# Band gap, formation energy and mean nearest-neighbour distance of crystals that contain oxygen

Listed here are 9 crystals that contain oxygen with their band gap, formation energy and mean nearest-neighbour distance, all calculated at the PBEsol level using VASP.

```
crystal              band gap (eV)  formation energy (eV/atom)  mean nearest-neighbour distance (Å)
InAg7O4 (C2/m)                0.00                      -0.143                                 2.08
CdCu2O3 (P6_3mc)              0.00                      -0.577                                 1.97
MgNi2O4 (spinel)              0.00                      -1.393                                 1.94
TaCoSn2O6 (Fm-3m)             0.57                      -1.671                                 2.07
Zn2AlGa2InO8 (C2/m)           2.18                      -1.993                                 1.97
SiO2 (Ima2)                   5.70                      -2.879                                 1.62
LaSc2InO6 (R32)               2.19                      -3.042                                 2.09
Mg3Hf2O7 (Cmc2_1)             4.47                      -3.157                                 2.02
LaScNb2O8 (I-4)               3.46                      -3.166                                 1.95
```

The values give no clear sign that mean nearest-neighbour distance and band gap are connected in this set.

The band gaps here are from PBEsol, which usually underestimates them relative to measurement.